Crystals that contain thallium and their calculated densities of states near the Fermi level

These 18 crystals that contain thallium are listed with their densities of states near the Fermi level, which we calculated with r2SCAN in VASP. Structure relaxation was done first, with PBEsol, and the values here build on those structures. Mean atomic mass is read off the composition, so it is not a result of the runs.

| crystal | structure | mean atomic mass (u) | DOS within 0.2 eV of the Fermi level (states/eV per atom) |
|---|---|---|---|
| ZnTlGe | P6_3mc | 114.1 | 0.39 |
| LuMgIn3Tl3 | P-4m2 | 144.6 | 0.48 |
| InTlSb2 | P4/mmm | 140.7 | 0.42 |
| Rb2TlWF6 | Fm-3m | 67.3 | 1.62 |
| TlCu2S2 | I4/mmm | 79.1 | 0.53 |
| MgTlGe | P6_3mc | 100.4 | 0.39 |
| TlAuS2 | P6_3/mmc | 116.4 | 0.69 |
| TlNi2S2 | I4/mmm | 77.2 | 0.87 |
| Tl4C3 | R-3m | 121.9 | 0.16 |
| Mg4TlSb | R-3m | 70.6 | 0.19 |
| TlAgSe2 | P3m1 | 117.5 | 0.24 |
| TlAuGe | P6_3mc | 158.0 | 0.41 |
| TlSbPBr | R3m | 109.3 | 0.09 |
| InTl2Bi3 | P-3m1 | 191.8 | 0.50 |
| TlBi | R-3m | 206.7 | 0.56 |
| TlNi2Se2 | I4/mmm | 95.9 | 0.91 |
| TlCuF4 | R-3m | 57.3 | 0.57 |
| Y2TlP3 | P-6m2 | 79.2 | 0.25 |

The highest density of states near the Fermi level belongs to Rb2TlWF6, at 1.62 states/eV per atom, and the lowest density of states near the Fermi level to TlSbPBr, at 0.09 states/eV per atom. Knowing the mean atomic mass here tells you little about the density of states near the Fermi level.

Calculations like these do not tell us whether all of these crystals can actually be made. Some of them exist only on paper.